**Calculated values of maximum zone-centre phonon frequency without LO shift, minimum optical phonon frequency and longitudinal speed of sound across crystals that contain tungsten**

Using PBE as implemented in SIESTA, we computed the maximum zone-centre phonon frequency without LO shift, minimum optical phonon frequency and longitudinal speed of sound of 13 crystals that contain tungsten. The table below summarizes these values.

| crystal | structure | max. phonon at Γ, no LO shift (cm⁻¹) | min. optical phonon at Γ (cm⁻¹) | longitudinal speed of sound (km/s) |
|---|---|---|---|---|
| NiPtW2 | Pmmm | 206.9 | 86.4 | 4.869 |
| CoRu2W | P4/mmm | 211.2 | 121.4 | 6.195 |
| NbW3 | Fm-3m | 241.9 | 170.1 | 5.151 |
| TiAl6W | P4/mmm | 364.6 | 127.6 | 6.839 |
| WP | WC type | 392.7 | 389.1 | 5.919 |
| WO3 | ReO3 type | 565.9 | -272.1 | 7.752 |
| AgWO3 | cubic perovskite | 595.8 | 93.2 | 5.841 |
| HfWO4 | P4/mmm | 630.0 | 81.8 | 6.147 |
| NbWO4 | Cmmm | 670.5 | 124.2 | 7.200 |
| TiNbW2O8 | Pmmm | 705.7 | 32.4 | 7.123 |
| WMoCO | P3m1 | 789.0 | 88.0 | 5.779 |
| InCuW2O8 | P2 | 838.5 | 75.1 | 4.867 |
| ZnCdW2O8 | P2 | 868.7 | 63.9 | 4.639 |

No clear connection between the longitudinal speed of sound and the maximum zone-centre phonon frequency without LO shift emerges from these values. Imaginary phonon frequencies appear in the table as negative values. Where they occur, the structure cannot be regarded as stable in this form.